**Effective electron mass, mean nearest-neighbour distance and effective hole mass of crystals that contain tin**

We report here the effective electron mass, mean nearest-neighbour distance and effective hole mass of 8 crystals that contain tin, as calculated at the r2SCAN level in the unnamed plane-wave code.

```
crystal	structure	electron mass (mₑ)	mean nearest-neighbour distance (Å)	hole mass (mₑ)
Ca3SnSe4	Pmmm	0.166	2.9741	0.26
Si9Ge2Sn	Fmm2	0.196	2.3813	0.24
Cs2Sn2Br3Cl3	Pmm2	0.255	2.9557	0.13
Si5GeSn2	Cmm2	0.318	2.4469	0.16
Si2GeSnO8	Imm2	0.332	1.8002	1.35
HfSi2SnO8	Imm2	0.359	1.8049	1.63
Si7SnC8	R3m	0.444	1.8928	0.61
MgSn3O4	P-1	0.527	2.0886	1.05
```

The largest effective electron mass in the table is that of MgSn3O4 (0.527 mₑ), and the smallest is that of Ca3SnSe4 (0.166 mₑ). A larger mean nearest-neighbour distance is, on the whole, accompanied by a smaller effective electron mass. This tendency is not without exceptions. MgSn3O4 has a larger mean nearest-neighbour distance than Si2GeSnO8 (2.0886 Å against 1.8002 Å), yet its effective electron mass is larger (0.527 mₑ against 0.332 mₑ). The 3 crystals that contain oxygen have a mean effective electron mass of 0.406 mₑ, compared with 0.276 mₑ for the remainder.